For 16 crystals that contain zinc we calculated the elastic constant C44, elastic constant C13 and minimum optical phonon frequency with MACE-MPA-0, using MACE. The results are collected in the table below. Unlike the other columns, the mean atomic mass needs no calculation, since the formula alone determines it.

| crystal | structure | mean atomic mass (u) | C44 (GPa) | C13 (GPa) | min. optical phonon at Γ (cm⁻¹) |
|---|---|---|---|---|---|
| ScZn2PN4 | I-4 | 32.84 | 84 | 119 | 144.3 |
| Zn2AlCu5 | I4/mmm | 59.43 | 79 | 111 | 116.2 |
| ZnSiCS | P3m1 | 34.38 | 38 | 74 | 110.5 |
| ZnO | wurtzite | 40.69 | 35 | 94 | 92.9 |
| Zr6ZnSb2 | P-62m | 95.14 | 68 | 74 | 74.1 |
| Ca3Zn2O5 | R-3m | 33.10 | 49 | 76 | 68.5 |
| ZnCd2Ag4Pd | R-3m | 103.51 | 15 | 50 | 42.7 |
| EuZnS2 | R-3m | 70.37 | 24 | 45 | 40.2 |
| MgZnHgS3 | P3m1 | 64.41 | 17 | 38 | 35.9 |
| LiZn3B | P6/mmm | 42.78 | 5 | 35 | 32.5 |
| Mg2ZnBeTe4 | R3m | 79.18 | 14 | 29 | 32.4 |
| MgZnCdTe3 | P3m1 | 97.48 | 12 | 23 | 30.6 |
| Zn3Cd2Se2S3 | R3m | 67.51 | 17 | 34 | 30.3 |
| Zn3Hg2Se4S | R3m | 94.53 | 16 | 32 | 20.8 |
| Zn2SbBr | R-3m | 83.11 | 0 | 29 | −56.5 |
| Zn3GeO4 | P4/mmm | 41.60 | 39 | 117 | −219.7 |

The table shows a positive tendency between elastic constant C13 and elastic constant C44. A higher elastic constant C13 mostly comes with a higher elastic constant C44. A counterexample: ZnO (elastic constant C13 94 GPa, elastic constant C44 35 GPa) and Zr6ZnSb2 (elastic constant C13 74 GPa, elastic constant C44 68 GPa). The elastic constant C13 of ZnO is higher, yet its elastic constant C44 is lower. ZnCd2Ag4Pd and Zn3Cd2Se2S3 are a further exception. The elastic constant C13 is higher for ZnCd2Ag4Pd (50 GPa) than for Zn3Cd2Se2S3 (34 GPa), but the elastic constant C44 does not follow, since 15 GPa for ZnCd2Ag4Pd is lower than 17 GPa for Zn3Cd2Se2S3. Although the elastic constant C13 of ScZn2PN4 (119 GPa) almost matches that of Zn3GeO4 (117 GPa), the elastic constant C44 does not: 84 GPa against 39 GPa. The phonon frequencies are listed in the table. Where a value is negative, the frequency is in fact imaginary, and the structure is not stable in the form shown.